## The formation energy, mean nearest-neighbour distance and density of crystals of two elements

Calculated formation energy, mean nearest-neighbour distance and density are given for 8 crystals of two elements. The calculations were done with PET-OMat-S in UPET 0.3.1. No calculation gives the mean atomic mass. It is read from the formula.

```
crystal	structure	mean atomic mass (u)	formation energy (eV/atom)	mean nearest-neighbour distance (Å)	density (g/cm³)
NaC	I4_1/acd	18	0.1544	1.94	1.6
YbSi	Cmcm	101	-0.8167	2.69	8.1
WB4	Immm	45	-0.0805	1.88	8.8
NiCu	P3m1	61	0.0118	2.49	9.1
Co3Pd	Fm-3m	71	0.1830	2.52	9.5
SrHf5	P2/m	163	0.3478	3.07	10.8
PdRu	P4/mmm	104	0.2705	2.71	11.9
IrMo	Pmma	144	-0.3378	2.73	16.0
```

Of all entries, the mean nearest-neighbour distance of SrHf5 is largest (3.07 Å). That of WB4 is smallest (1.88 Å). Crystals with a higher mean atomic mass mostly have a larger mean nearest-neighbour distance as well. This is a tendency, not a strict rule. WB4 is an exception. Its mean atomic mass is higher than that of NaC (45 u against 18 u). Yet its mean nearest-neighbour distance, 1.88 Å, is smaller than that of NaC, 1.94 Å.